The table below lists the formation energy, net spin moment per atom and volume per atom of 7 crystals of space group P6/mmm, as calculated with PBE+U in VASP 6.6.1. The mean atomic mass is not a result of the calculations. It follows directly from the chemical formula. It should be borne in mind that such calculations say nothing about whether each of these crystals can be prepared. Some are known only on paper.

| crystal | mean atomic mass (u) | formation energy (eV/atom) | net moment per atom (μB) | volume per atom (Å³) |
|---|---|---|---|---|
| GdAu3PtB | 159 | −0.21 | 1.241 | 18.0 |
| EuPt4B | 157 | −0.65 | 1.157 | 16.9 |
| Gd3Ni13C2 | 70 | −0.25 | 1.058 | 12.9 |
| EuMn6Ga2Sn4 | 84 | −0.07 | 0.600 | 17.5 |
| EuAl9Co2 | 43 | −0.41 | 0.589 | 17.5 |
| GdFeCo3C | 67 | −0.16 | 0.520 | 12.3 |
| Gd3Fe11B4 | 63 | −0.24 | 0.165 | 12.6 |

By and large, net spin moment per atom and mean atomic mass rise together in this table, with a larger net spin moment per atom usually meaning a higher mean atomic mass. The tendency has exceptions. One is Gd3Ni13C2, which has a larger net spin moment per atom than EuMn6Ga2Sn4 (1.058 μB against 0.600 μB) but a mean atomic mass of 70 u, lower than the 84 u of EuMn6Ga2Sn4. Of all the crystals listed, GdAu3PtB has the largest net spin moment per atom (1.241 μB) and Gd3Fe11B4 the smallest (0.165 μB).